Table of band gap and maximum atomic spin moment: crystals of space group C2/m

This table covers 7 crystals of space group C2/m. Their band gap and maximum atomic spin moment come from r2SCAN+rVV10 calculations run in the unnamed plane-wave code.

```
crystal     band gap (eV)  max. spin moment of an atom (μB)
MnI2                 2.30                             4.539
MnH2O2               1.61                             4.247
MnAl2FeF10           1.50                             4.142
MnRu5Sn6             0.00                             3.743
VCl2                 2.33                             2.425
CoRu5Sn6             0.00                             1.903
NiH2O2               2.51                             1.673
```

No clear link between the band gap and the maximum atomic spin moment appears in these data. MnI2 and VCl2 have nearly the same band gap, 2.30 eV and 2.33 eV, but clearly different maximum atomic spin moments: 4.539 μB and 2.425 μB.